### A table of crystals that contain hafnium and their volume per atom and density of states near the Fermi level

We calculated the volume per atom and density of states near the Fermi level of 7 crystals that contain hafnium. The method was PBEsol, and the program was VASP. The results fill the table below.

| crystal | structure | volume per atom (Å³) | DOS within 0.2 eV of the Fermi level (states/eV per atom) |
|---|---|---|---|
| MgHfInC | P-6m2 | 17.6 | 0.3 |
| ZrHf2AsC | R3m | 17.3 | 0.6 |
| MgHf | R-3m | 21.3 | 0.6 |
| HfTi5C2N2 | C2 | 11.8 | 0.7 |
| HfSi2 | P6/mmm | 16.0 | 0.5 |
| ZrHf2Nb2N5 | Immm | 11.1 | 0.4 |
| HfTa2SiC2 | P-3m1 | 13.3 | 0.6 |

The density of states near the Fermi level ranges from 0.3 states/eV per atom for MgHfInC up to 0.7 states/eV per atom for HfTi5C2N2. The density of states near the Fermi level and the volume per atom show no clear link in this table.